**Log entry, crystals of space group P6_3/mmc: formation energy and density**

Below are calculated formation energy and density for 13 crystals of space group P6_3/mmc. The method throughout is SevenNet-l3i5, and the code is SevenNet.

| crystal | formation energy (eV/atom) | density (g/cm³) |
|---|---|---|
| Mn2Sn | 0.1244 | 7.854 |
| InNiAu | -0.0762 | 12.336 |
| MnNiGe | -0.2660 | 8.216 |
| TiMn2 | -0.3457 | 6.896 |
| MoN | -0.4181 | 8.937 |
| SrLiSn | -0.5461 | 4.103 |
| NbP | -0.6501 | 5.260 |
| CaAgAs | -0.7504 | 5.396 |
| Hf2InC | -0.7520 | 11.215 |
| NaLiO2 | -1.0840 | 2.373 |
| Cs3ClO | -1.3719 | 3.893 |
| KSmO2 | -2.4587 | 4.497 |
| MgO | -2.6584 | 2.941 |

There is a rough trend in the table: a higher density mostly comes with a higher formation energy. Take Hf2InC (density 11.215 g/cm³, formation energy -0.7520 eV/atom) and TiMn2 (density 6.896 g/cm³, formation energy -0.3457 eV/atom). The first has the higher density, but its formation energy is lower, which goes against the trend.

A further exception comes from comparing MoN with Mn2Sn. For density, MoN reaches 8.937 g/cm³ and Mn2Sn reaches 7.854 g/cm³, so the density of MoN is higher. Even so, the formation energy of MoN (-0.4181 eV/atom) is lower than that of Mn2Sn (0.1244 eV/atom). For the 4 entries that contain oxygen, the mean density comes to 3.426 g/cm³. For all other entries it is 7.801 g/cm³.